This table gives calculated values of the substitution energy and distance to the site's neighbours for 9 palladium-doped crystals that contain platinum. All calculations were carried out with PBE in VASP 6.6.1.

| crystal | crystal structure | defect | substitution energy (eV) | mean distance to neighbours (Å) |
|---|---|---|---|---|
| Fe6NiPt | Fm-3m | Pd-doped, cell of 32 atoms | -0.106 | 2.6641 |
| Pt | fcc | Pd-doped, cell of 27 atoms | -0.105 | 2.7994 |
| Pt2Rh | CdI2 type | Pd-doped, +1.5% biaxial strain in the (0001) plane, cell of 27 atoms | 0.071 | 2.7945 |
| ZnPtSn2 | P-3m1 | Pd-doped, cell of 36 atoms | 0.214 | 2.7391 |
| SrPt2 | cubic Laves | Pd-doped, cell of 24 atoms | 0.322 | 2.8014 |
| Ni3Pt | Cu3Au type | Pd-doped, cell of 32 atoms | 0.370 | 2.5855 |
| ZrPtSi | Pnma | Pd-doped, cell of 24 atoms | 0.449 | 2.5187 |
| NiPt4Si5 | P3m1 | Pd-doped, cell of 30 atoms | 0.453 | 2.5857 |
| PtAs2 | Pa-3 | Pd-doped, cell of 24 atoms | 0.596 | 2.5300 |

- The highest substitution energy here is that of Pd-doped PtAs2, 0.596 eV, and the lowest is found for Pd-doped Fe6NiPt, -0.106 eV.
- Crystals with a higher substitution energy tend to have a smaller distance to the site's neighbours, although the trend is not perfect.
- Pd-doped SrPt2 and Pd-doped Fe6NiPt go against this tendency. The substitution energy is higher for Pd-doped SrPt2 (0.322 eV) than for Pd-doped Fe6NiPt (-0.106 eV), whereas the distance to the site's neighbours of Pd-doped SrPt2, 2.8014 Å, is larger than that of Pd-doped Fe6NiPt, 2.6641 Å.

The defect energies are for neutral defects, with atoms exchanged with the pure elements.